Listed below are 6 crystals of space group P4/mmm with their bulk modulus and Young's modulus, as obtained from PW91 calculations in VASP 6.6.1.

| crystal | bulk modulus (GPa) | Young's modulus (GPa) |
|---|---|---|
| Nb3W | 201.28 | 109.41 |
| AuPt | 188.00 | 89.09 |
| ScInN2 | 179.38 | 278.44 |
| Mg2AsH | 59.50 | 95.61 |
| SnPbTe2 | 40.93 | 64.71 |
| NaBi | 29.57 | 38.95 |

A higher bulk modulus mostly goes with a higher Young's modulus in this set. Against the trend, Nb3W, although its bulk modulus (201.28 GPa) is higher than that of ScInN2 (179.38 GPa), has a Young's modulus of 109.41 GPa, which is lower than the 278.44 GPa of ScInN2. The bulk modulus is highest for Nb3W (201.28 GPa) and lowest for NaBi (29.57 GPa).